Computed maximum zone-centre phonon frequency without LO shift, minimum optical phonon frequency, volume per atom and formation energy of selected crystals that contain arsenic

The maximum zone-centre phonon frequency without LO shift, minimum optical phonon frequency, volume per atom and formation energy of 12 crystals that contain arsenic were calculated with PBE, using VASP 6.6.1, and are collected in the table.

```
crystal            max. phonon at Γ, no LO shift (cm⁻¹)  min. optical phonon at Γ (cm⁻¹)  volume per atom (Å³)  formation energy (eV/atom)
In4Sb3As (P-4m2)                                  184.3                            37.68                 34.73                     -0.1374
Al3In2Sb4As (R3m)                                 310.7                            26.95                 31.26                     -0.1448
RbZn2AsS (I-4m2)                                  314.7                            28.14                 27.80                     -0.5031
AlSb3As4 (Pmm2)                                   283.8                            45.99                 25.30                     -0.0139
Al5GaAs4P2 (Cm)                                   402.7                            78.43                 22.63                     -0.5044
Ga4AsP3 (Amm2)                                    343.3                            71.13                 21.53                     -0.3970
Ga5AsP4 (I-4m2)                                   367.3                            68.37                 21.39                     -0.4021
Al5AsP4 (I-4)                                     420.1                           138.43                 21.36                     -0.6000
Ga6AsP5 (C2)                                      366.9                            89.66                 21.29                     -0.4059
Li4AsH (I4_1/a)                                   928.8                            83.70                 15.11                     -0.5404
LiScAs2O7 (C2)                                    886.5                           -36.73                 12.98                     -1.9409
LiAsO2 (R-3m)                                     456.6                          -228.88                 10.86                     -1.2209
```

AlSb3As4 has the highest formation energy in the table (-0.0139 eV/atom), and LiScAs2O7 the lowest formation energy (-1.9409 eV/atom). Across the table, maximum zone-centre phonon frequency without LO shift and formation energy tend to run in opposite directions: crystals with a higher maximum zone-centre phonon frequency without LO shift mostly have a lower formation energy. The tendency does not hold for Ga5AsP4 relative to RbZn2AsS: with 367.3 cm⁻¹ against 314.7 cm⁻¹, Ga5AsP4 has the higher maximum zone-centre phonon frequency without LO shift, but its formation energy of -0.4021 eV/atom is higher than that of RbZn2AsS, -0.5031 eV/atom. A similar departure occurs for Li4AsH and LiAsO2. Although Li4AsH has the higher maximum zone-centre phonon frequency without LO shift (928.8 cm⁻¹, compared with 456.6 cm⁻¹ for LiAsO2), the formation energy of Li4AsH is higher, at -0.5404 eV/atom against -1.2209 eV/atom. Imaginary phonon frequencies are listed in the table as negative values. Each such entry indicates that the structure is not stable in this form.